### Calculated density and band gap for crystals of space group P-6m2 that contain oxygen

Here we have 7 crystals of space group P-6m2 that contain oxygen, and the table gives their density and band gap as we calculate them with r2SCAN+D3(BJ) in the unnamed plane-wave code.

\begin{tabular}{lrr}
\hline
crystal & density (g/cm³) & band gap (eV) \\
\hline
SnSiO4 & 2.63 & 3.58 \\
LaYO3 & 4.46 & 2.24 \\
LaScO3 & 4.16 & 1.96 \\
LiBiO2 & 6.72 & 1.36 \\
In2CdGeO6 & 6.57 & 0.00 \\
In2CdSiO6 & 6.18 & 0.00 \\
In2CdSnO6 & 6.79 & 0.00 \\
\hline
\end{tabular}

We get a mean band gap of 0.00 eV for the 3 crystals that contain indium and 2.29 eV for all the others. If we compare any two crystals, the one with the higher density most often has the smaller band gap. One exception shows up with LiBiO2 and In2CdSiO6: LiBiO2 has the higher density (6.72 g/cm³ against 6.18 g/cm³), and still its band gap is larger, 1.36 eV against 0.00 eV.